For this report I calculated the mean nearest-neighbour distance, density and formation energy of 18 crystals that contain lithium, using SevenNet-l3i5+D3(BJ) in SevenNet, and the results are gathered in the table below. It should be said that the mean atomic mass is taken from the formula and is not an output of the calculations.

| crystal | mean nearest-neighbour distance (Å) | mean atomic mass (u) | density (g/cm³) | formation energy (eV/atom) |
|---|---|---|---|---|
| LiYI2F2 (R3m) | 2.5031 | 64.61 | 4.43 | −2.5179 |
| LiGaSe2 (Pna2_1) | 2.4332 | 58.65 | 4.25 | −0.9072 |
| Na3Li3CdBr8 (C2/m) | 2.7942 | 56.10 | 3.82 | −1.6160 |
| NaLi5CdBr8 (Immm) | 2.7299 | 53.96 | 3.99 | −1.6143 |
| LiAlSe2 (Pna2_1) | 2.4158 | 47.97 | 3.52 | −1.0743 |
| LiTaO3 (P4/mbm) | 2.0571 | 47.18 | 6.85 | −2.6544 |
| LiTaO3 (Pnma) | 1.9273 | 47.18 | 7.75 | −2.6568 |
| LiNbO3 (R3c) | 1.9304 | 29.57 | 4.56 | −2.5143 |
| LiZnN (P2_1/c) | 1.9406 | 28.78 | 4.40 | −0.3095 |
| Li2SnF6 (P321) | 1.9885 | 27.40 | 3.92 | −2.8068 |
| Li6SiSn2F18 (P3) | 1.9071 | 24.04 | 3.61 | −2.9316 |
| Li2SiF6 (P321) | 1.7710 | 17.33 | 2.90 | −3.2022 |
| LiScH2F2 (R3m) | 2.0590 | 15.32 | 2.45 | −1.8457 |
| NaLiCO3 (P6_3/mmc) | 1.6698 | 14.99 | 2.09 | −1.7243 |
| Li2CO3 (C2/c) | 1.4965 | 12.31 | 2.10 | −1.9564 |
| Li2CO3 (P6_3/mmc) | 1.6127 | 12.31 | 2.16 | −1.8192 |
| LiHF2 (R-3m) | 1.3653 | 11.49 | 2.22 | −2.3773 |
| LiBeN (P2_1/c) | 1.7493 | 9.99 | 2.03 | −0.9957 |

The formation energy and the mean nearest-neighbour distance do not appear to be related in any obvious way here. Although the formation energy of LiYI2F2 (−2.5179 eV/atom) is very close to that of LiNbO3 (−2.5143 eV/atom), the mean nearest-neighbour distance is quite different: 2.5031 Å against 1.9304 Å.